## Maximum zone-centre phonon frequency without LO shift, formation energy, mean nearest-neighbour distance and minimum optical phonon frequency of crystals of space group P4/nmm

Below are the calculated maximum zone-centre phonon frequency without LO shift, formation energy, mean nearest-neighbour distance and minimum optical phonon frequency of 10 crystals of space group P4/nmm. The calculations used PET-OMat-S as implemented in UPET 0.3.1.

```
crystal     max. phonon at Γ, no LO shift (cm⁻¹)  formation energy (eV/atom)  mean nearest-neighbour distance (Å)  min. optical phonon at Γ (cm⁻¹)
HfTiGe                                     246.0                     -0.3965                               2.6536                               93
CuAuSb                                     185.4                      0.0449                               2.6382                               43
SrTiBePb2                                  379.4                     -0.0166                               2.8605                               44
CuAuP                                      356.3                      0.2272                               2.3746                              -70
EuPd2Ge2                                   214.2                     -0.7456                               2.6814                               55
CuAuAs                                     220.9                      0.1545                               2.5077                               28
Ag2AuPdSn2                                 162.5                     -0.1827                               2.8021                               16
LaVBN                                      962.0                     -0.8176                               1.9773                              103
TaAlN                                      635.4                     -0.6076                               2.3484                               73
NaFeAs                                     276.3                     -0.2737                               2.5833                              124
```

As a rule, though not without exceptions, the formation energy is lower for crystals whose minimum optical phonon frequency is higher. The comparison of NaFeAs with EuPd2Ge2 runs against the tendency: the minimum optical phonon frequency of NaFeAs is higher (124 cm⁻¹ against 55 cm⁻¹), whereas its formation energy is higher (-0.2737 eV/atom against -0.7456 eV/atom). Within the series CuAuP 0.2272 eV/atom, CuAuAs 0.1545 eV/atom, CuAuSb 0.0449 eV/atom, where one element is replaced by the next one down its group, the formation energy decreases every time.

Some frequencies in this phonon table are listed as negative. These are imaginary frequencies, and they indicate that the structure is not stable in the form given here.